## A computational survey of surface energy and mean nearest-neighbour distance in films that contain tungsten

The table lists the surface energy and mean nearest-neighbour distance of 6 films that contain tungsten, calculated at the SevenNet-l3i5 level with SevenNet 0.13.0.

```
crystal          crystal structure    film  surface energy (J/m²)  mean nearest-neighbour distance (Å)
CrWB2(010)                    Amm2   6.1 Å                  3.330                               1.9915
W2MoSi4Ge2(010)               Imm2  19.6 Å                  2.130                               2.5830
W3Si5Ge(010)                  Fmm2  13.8 Å                  1.689                               2.5657
NbWSi4(100)                   C2/m  16.1 Å                  1.579                               2.6326
HfWN2(11-20)                 P-6m2   8.9 Å                  1.353                               2.1172
WP2(010)                    Cmc2_1  22.2 Å                  0.791                               2.2781
```

For the crystals listed, the mean nearest-neighbour distance shows no evident dependence on the surface energy. The highest surface energy in the table, 3.330 J/m², belongs to CrWB2(010), and the lowest, 0.791 J/m², to WP2(010).